We take 14 crystals of space group P6/mmm and compare their Debye temperature, elastic constant C12, formation energy and elastic constant C44, calculated with PET-OMat-S using UPET.

| crystal | elastic Debye temperature (K) | C12 (GPa) | formation energy (eV/atom) | C44 (GPa) |
|---|---|---|---|---|
| WB2 | 479.05 | 132.00 | -0.06 | 108 |
| GdPt5 | 268.27 | 130.46 | -0.69 | 76 |
| ScNi3B2 | 623.17 | 121.06 | -0.50 | 120 |
| In2Ni3Au | 250.73 | 100.80 | -0.05 | 32 |
| YRu3Pb2 | 246.23 | 97.66 | 0.30 | 54 |
| CaMnCo10 | 381.89 | 93.42 | 0.18 | 49 |
| NbB2 | 853.02 | 87.63 | -0.69 | 215 |
| LaPd2Ge3 | 194.05 | 85.19 | -0.60 | 14 |
| FeNiSn2 | 304.51 | 81.20 | -0.12 | 48 |
| ThFe2H2 | 343.14 | 80.59 | -0.13 | 60 |
| ThAg2 | 196.00 | 69.07 | -0.18 | 27 |
| LaNi3Sn2 | 294.32 | 68.63 | -0.33 | 47 |
| ThZn2 | 234.52 | 47.23 | -0.28 | 38 |
| Li2Zn | 325.71 | 17.57 | -0.14 | 12 |

Sorting by formation energy does not put the elastic constant C44 in any recognisable order.